Calculations with PET-OMAD-S in UPET yielded the density, longitudinal speed of sound, volume per atom and elastic constant C12 of 7 crystals that contain lead, which are listed below.

| crystal | density (g/cm³) | longitudinal speed of sound (km/s) | volume per atom (Å³) | C12 (GPa) |
|---|---|---|---|---|
| Si7PbC8 (F-43m) | 4.629 | 9.033 | 11.2 | 129.18 |
| Sr3PbO (Pm-3m) | 6.027 | 3.910 | 26.8 | 22.44 |
| BaWMoPbO8 (I-4) | 6.659 | 3.743 | 15.6 | 63.90 |
| CdPbSe2 (P4/mmm) | 7.775 | 3.393 | 25.5 | 56.47 |
| ZnPbSe2 (R-3m) | 7.802 | 3.372 | 22.9 | 52.75 |
| GePb (zinc blende) | 7.352 | 2.665 | 31.6 | 35.62 |
| K4PbTe3 (I4/mcm) | 4.374 | 2.560 | 35.4 | 12.96 |

The elastic constant C12 ranges from 12.96 GPa for K4PbTe3 to 129.18 GPa for Si7PbC8. The data indicate an inverse tendency: where the elastic constant C12 is higher, the volume per atom is mostly smaller. An exception is CdPbSe2: its elastic constant C12 (56.47 GPa) is higher than that of ZnPbSe2 (52.75 GPa), yet its volume per atom (25.5 Å³) is larger than that of ZnPbSe2 (22.9 Å³).